Notes on maximum shift of a host atom, defect formation energy and maximum gap near the Fermi level in aluminium vacancies

Calculated maximum shift of a host atom, defect formation energy and maximum gap near the Fermi level for 12 aluminium vacancies (PBEsol, VASP).

\begin{tabular}{lrrrrr}
\hline
crystal & crystal structure & defect & max. shift of a host atom (Å) & defect formation energy (eV) & max. gap near the Fermi level (eV) \\
\hline
AlGaO3 & R3c & Al vacancy, cell of 39 atoms & 0.3 & 12.381 & 3.611 \\
GaAlN2 & P3m1 & Al vacancy, cell of 35 atoms & 0.2 & 9.402 & 2.174 \\
Al2GaInN4 & Pm & Al vacancy (site 2 of 2), cell of 31 atoms & 0.3 & 9.063 & 1.465 \\
Y3Al2InN6 & P31m & Al vacancy, cell of 35 atoms & 0.5 & 8.281 & 0.767 \\
AlBN2 & P-4m2 & Al vacancy, cell of 63 atoms & 0.1 & 7.017 & 2.340 \\
Al6P5N & P31m & Al vacancy (site 3 of 3), cell of 35 atoms & 0.9 & 4.368 & 0.269 \\
Al6GaAs6P & Cm & Al vacancy (site 6 of 6), cell of 27 atoms & 0.3 & 4.133 & 1.074 \\
AlInP2 & R3m & Al vacancy, cell of 27 atoms & 2.2 & 3.682 & 0.843 \\
AlGa2As2P & I-4m2 & Al vacancy, cell of 29 atoms & 0.3 & 3.675 & 1.023 \\
Al2InSb3 & I-4m2 & Al vacancy, cell of 29 atoms & 0.4 & 2.429 & 0.573 \\
InAlSb2 & P-4m2 & Al vacancy, cell of 31 atoms & 0.4 & 2.376 & 0.367 \\
Al4InSb5 & R3m & Al vacancy (site 1 of 4), cell of 29 atoms & 0.4 & 2.310 & 0.557 \\
\hline
\end{tabular}

The Al vacancy in AlGaO3 has the largest maximum gap near the Fermi level, at 3.611 eV. The Al vacancy in Al6P5N has the smallest, at 0.269 eV. Where the maximum gap near the Fermi level is larger, the maximum shift of a host atom tends to be smaller. The Al vacancy in AlInP2 goes against this: its maximum gap near the Fermi level is larger than that of the Al vacancy in InAlSb2 (0.843 eV against 0.367 eV), yet its maximum shift of a host atom of 2.2 Å is larger than the 0.4 Å of the Al vacancy in InAlSb2.

Each defect is neutral, and its energy assumes atoms are exchanged with the pure elements.